Table: band gaps of crystals of three elements

Here are band gaps for 6 crystals of three elements. None of these are measured. They were calculated with PBE in SIESTA 5.4.2. The structures used here come from an earlier relaxation with PBE+D3(BJ). Note on the mass column: it is taken from the formula, not from the calculations.

| crystal | structure | band gap (eV) | mean atomic mass (u) |
|---|---|---|---|
| MgSn3O4 | Amm2 | 0.84 | 55.55 |
| ZrHf2S6 | P-31m | 0.75 | 71.17 |
| MoSeS | P-3m1 | 0.60 | 68.99 |
| ScB3N4 | Imm2 | 0.00 | 16.68 |
| Ti3ReS8 | Pmm2 | 0.00 | 48.86 |
| ZrMoS4 | P-6m2 | 0.00 | 52.57 |

As a rule, a larger band gap comes with a higher mean atomic mass. The rule is not strict. Compare MgSn3O4 with ZrHf2S6. MgSn3O4 has the larger band gap: 0.84 eV against 0.75 eV. Its mean atomic mass is lower, though: 55.55 u against 71.17 u.